For 9 crystals that contain carbon, we calculated densities with WC as implemented in SIESTA 5.4.2, and the results are collected below. The formula alone gives the mean atomic mass, so that column does not depend on the calculations.

```
crystal           density (g/cm³)  mean atomic mass (u)
NbWC (P3m1)                12.206                    96
Nb2AlC (R-3m)               6.352                    56
Si2Ge2SnC (P3m1)            4.645                    55
Zr2CN (Pnnm)                6.979                    52
CaGa2C2 (P2/m)              4.620                    41
Si7C (P3m1)                 2.442                    26
Na6CS (Pmmm)                1.413                    23
SiC2N4 (Pn-3m)              1.178                    15
CO2 (P4_12_12)              3.229                    15
```

The density and the mean atomic mass move in the same direction for most of these crystals, with a higher density generally meaning a higher mean atomic mass. The tendency does not hold for CO2 and Na6CS. The density is 3.229 g/cm³ for CO2 and 1.413 g/cm³ for Na6CS, while the mean atomic mass is 15 u and 23 u respectively, so the mean atomic mass of CO2 is lower. The volume per atom is 26.7 Å³ for Na6CS and 7.5 Å³ for CO2. This extra room is what makes Na6CS the less dense crystal, despite its heavier atoms. Averaged over the 3 crystals that contain silicon, the density is 2.755 g/cm³, compared with 5.800 g/cm³ for the rest. Of all entries, NbWC has the highest density, at 12.206 g/cm³, and SiC2N4 the lowest, at 1.178 g/cm³.